The table lists the mean nearest-neighbour distance, basal-plane Drude plasma energy and basal-plane product of resistivity and mean free path of 8 crystals of space group I4/mmm, as calculated with PBEsol in VASP 6.6.1.

| crystal | mean nearest-neighbour distance (Å) | basal-plane Drude plasma energy (eV) | basal-plane product of resistivity and mean free path (×10⁻¹⁶ Ω m²) |
|---|---|---|---|
| LuNi2SiB2 | 2.12 | 4.754 | 12.812 |
| YNi2GeB2 | 2.15 | 4.741 | 13.406 |
| CaCo2P2 | 2.36 | 3.665 | 14.093 |
| BaMn2P2 | 2.45 | 3.440 | 15.533 |
| FeNi2 | 2.46 | 6.519 | 5.680 |
| BeAu2 | 2.49 | 8.551 | 8.637 |
| Ti2AlPt | 2.71 | 5.764 | 5.674 |
| InCuAu2 | 2.82 | 8.708 | 8.437 |

Of all entries, InCuAu2 has the largest mean nearest-neighbour distance, at 2.82 Å, while LuNi2SiB2 has the smallest, at 2.12 Å. A tendency is seen for the basal-plane Drude plasma energy to rise with the mean nearest-neighbour distance: a larger mean nearest-neighbour distance mostly goes with a higher basal-plane Drude plasma energy. An exception is found in BaMn2P2 and LuNi2SiB2: the mean nearest-neighbour distance of BaMn2P2 is larger (2.45 Å against 2.12 Å), yet its basal-plane Drude plasma energy is lower (3.440 eV against 4.754 eV).